**Crystals that contain gallium: mean nearest-neighbour distance and minimum direct gap**

Below are mean nearest-neighbour distance and minimum direct gap of 15 crystals that contain gallium, calculated with PBEsol using VASP. Only the mean atomic mass is not a calculated value. It follows from the formula.

| crystal | mean atomic mass (u) | mean nearest-neighbour distance (Å) | minimum direct gap (eV) |
|---|---|---|---|
| Ga2BP3 (P3m1) | 40.53 | 2.156 | 0.880 |
| ScGaHgO4 (R3m) | 54.18 | 2.008 | 0.940 |
| ScGaIn2As4 (P3m1) | 80.50 | 2.565 | 0.216 |
| BaZrGa2O6 (R32) | 46.40 | 2.030 | 2.642 |
| YV2GaO8 (I-4) | 32.38 | 1.803 | 1.843 |
| AlGa2In2As5 (Cm) | 77.07 | 2.486 | 0.177 |
| Ga7AsP6 (R3m) | 53.49 | 2.358 | 1.275 |
| GaIn3N4 (C2/m) | 58.78 | 2.194 | 0.955 |
| Ga2AsP (C2/m) | 61.34 | 2.353 | 0.631 |
| Ga2S3 (C2/m) | 47.13 | 2.300 | 0.608 |
| YGaO3 (P6_3/mmc) | 41.33 | 1.987 | 2.952 |
| AlGa4InP6 (P3m1) | 50.54 | 2.367 | 0.954 |
| Al2GaBiAs2 (I-4m2) | 80.42 | 2.523 | 0.226 |
| Ga4InBN6 (Cm) | 40.71 | 1.831 | 1.400 |
| Na2AlGaO4 (P-3m1) | 25.84 | 2.010 | 1.477 |

ScGaIn2As4 tops the table in mean nearest-neighbour distance with 2.565 Å, while YV2GaO8 sits at the bottom with 1.803 Å. The mean atomic mass and the mean nearest-neighbour distance tend to move together: higher mean atomic mass, larger mean nearest-neighbour distance.

ScGaHgO4 breaks the pattern relative to Ga2BP3, with a higher mean atomic mass (54.18 u vs 40.53 u) but a smaller mean nearest-neighbour distance (2.008 Å vs 2.156 Å). A further case is GaIn3N4, whose mean atomic mass of 58.78 u is higher than the 50.54 u of AlGa4InP6, even though its mean nearest-neighbour distance of 2.194 Å is smaller than the 2.367 Å of AlGa4InP6. Keep in mind that this type of calculation doesn't establish that every crystal listed can be made. Some are hypothetical.